### Computed values for crystals that contain copper: density of states near the Fermi level, c-axis product of resistivity and mean free path, Drude plasma energy and volume per atom

The following table gives calculated values for 7 crystals that contain copper: the density of states near the Fermi level, c-axis product of resistivity and mean free path, Drude plasma energy and volume per atom, obtained with r2SCAN in the unnamed code.

| crystal | structure | DOS within 0.2 eV of the Fermi level (states/eV per atom) | c-axis product of resistivity and mean free path (×10⁻¹⁶ Ω m²) | Drude plasma energy (eV) | volume per atom (Å³) |
|---|---|---|---|---|---|
| AlCu2Pt | I-4m2 | 0.32 | 6.8 | 7.13 | 12.99 |
| InCu5 | R32 | 0.28 | 7.6 | 8.00 | 13.04 |
| Ga2CuIr | P4/mmm | 0.35 | 9.2 | 4.81 | 13.54 |
| Al2CuPt3 | P4/mmm | 0.28 | 25.9 | 6.79 | 14.00 |
| TaCuRhRu | P4mm | 0.41 | 22.6 | 3.97 | 14.18 |
| AlCuAu2 | I-4m2 | 0.24 | 15.5 | 6.73 | 15.15 |
| In3NiCu | P3m1 | 0.20 | 20.7 | 5.69 | 18.25 |

The largest volume per atom belongs to In3NiCu, at 18.25 Å³. The smallest volume per atom belongs to AlCu2Pt, at 12.99 Å³. The c-axis product of resistivity and mean free path mostly follows the volume per atom: crystals with a larger volume per atom generally show a larger c-axis product of resistivity and mean free path. An exception can be seen in AlCuAu2 and Al2CuPt3. With a volume per atom of 15.15 Å³ against 14.00 Å³, AlCuAu2 has the larger volume per atom, and still its c-axis product of resistivity and mean free path is smaller: 15.5 ×10⁻¹⁶ Ω m² against 25.9 ×10⁻¹⁶ Ω m² for Al2CuPt3.